You'll find 12 films with (11-20) faces that contain carbon listed below together with their surface energy and mean nearest-neighbour distance, each calculated with PET-MAD-S 1.6 using UPET.

```
crystal           crystal structure   film  surface energy (J/m²)  mean nearest-neighbour distance (Å)
Si2GeSnC2(11-20)               P3m1  3.5 Å                   0.93                                 1.92
SrHfB2C2(11-20)               P-3m1  8.9 Å                   0.94                                 1.98
In2CS(11-20)                   P3m1  5.7 Å                   0.94                                 2.24
Si2GeC(11-20)                  P3m1  6.8 Å                   0.50                                 1.98
TiWC(11-20)                    P3m1  6.0 Å                   3.72                                 2.05
Si6GeC(11-20)                  P3m1  9.2 Å                   0.89                                 2.16
TaNbC2(11-20)                 P-6m2  9.0 Å                   2.81                                 2.15
Al2TeC(11-20)                   R3m  5.4 Å                   0.75                                 2.09
Si7C(11-20)                    P3m1  9.1 Å                   0.96                                 2.15
HfSiC2(11-20)                P6_3mc  6.6 Å                   1.56                                 1.90
GeSn2C(11-20)                   R3m  5.8 Å                   0.56                                 2.19
VWCN(11-20)                     R3m  6.1 Å                   2.29                                 1.96
```

As far as this table goes, knowing the mean nearest-neighbour distance of a crystal tells you little about its surface energy.